Poisson's ratio and Young's modulus of crystals that contain oxygen

The table below lists the Poisson's ratio and Young's modulus of 12 crystals that contain oxygen, all calculated with PBE in VASP.

```
crystal	Poisson's ratio	Young's modulus (GPa)
TiSiO4 (Cmmm)	0.2453	360
Ba2ZrTaO6 (P4/mmm)	0.2652	228
MnSnO4 (Cmmm)	0.3044	227
MgTiO3 (cubic perovskite)	0.2943	223
NaLaHf2O6 (P4/mmm)	0.2837	218
SrCaSn2O6 (Fm-3m)	0.2532	214
Mg3ZnO4 (P3m1)	0.3262	125
NaNbO3 (R3c)	0.3135	115
ZnCdSn2O6 (R3)	0.3668	103
TiGe2SnO6 (R3m)	0.3526	98
LiNbO3 (R-3)	0.3181	90
SrPbS2O6 (Pm)	0.3033	61
```

The Poisson's ratio ranges from 0.2453 for TiSiO4 up to 0.3668 for ZnCdSn2O6. Crystals with a higher Young's modulus mostly have a lower Poisson's ratio. Mg3ZnO4 and SrPbS2O6 go against the tendency. Although the Young's modulus of Mg3ZnO4 is higher (125 GPa versus 61 GPa), its Poisson's ratio is higher than that of SrPbS2O6 (0.3262 versus 0.3033).